Sheets that contain carbon: minimum direct gap, mean nearest-neighbour distance and energy above the bulk

For 6 sheets that contain carbon I computed the minimum direct gap, mean nearest-neighbour distance and energy above the bulk using PBE+D3(BJ) as implemented in GPAW. The values are collected below.

| crystal | form | minimum direct gap (eV) | mean nearest-neighbour distance (Å) | energy above the bulk (J/m²) |
|---|---|---|---|---|
| K2Pb3C3O9F2 | single layer | 3.23 | 1.71 | 0.520 |
| Si2CO2 | 2 layers | 2.72 | 1.73 | 0.372 |
| Ge2CO2 | 2 layers | 1.54 | 1.86 | 0.380 |
| VSbC2 | single layer | 1.44 | 2.00 | 0.443 |
| SiPbCS | single layer | 0.58 | 2.03 | 0.227 |
| NbBiC2 | single layer | 1.74 | 2.12 | 0.507 |

In this set the mean nearest-neighbour distance is smallest for K2Pb3C3O9F2 (1.71 Å) and largest for NbBiC2 (2.12 Å). I see the minimum direct gap and the mean nearest-neighbour distance moving in opposite directions in most cases: a crystal with a larger minimum direct gap usually has a smaller mean nearest-neighbour distance. NbBiC2 does not fit this: its minimum direct gap is larger than that of VSbC2 (1.74 eV against 1.44 eV), yet its mean nearest-neighbour distance is larger (2.12 Å against 2.00 Å).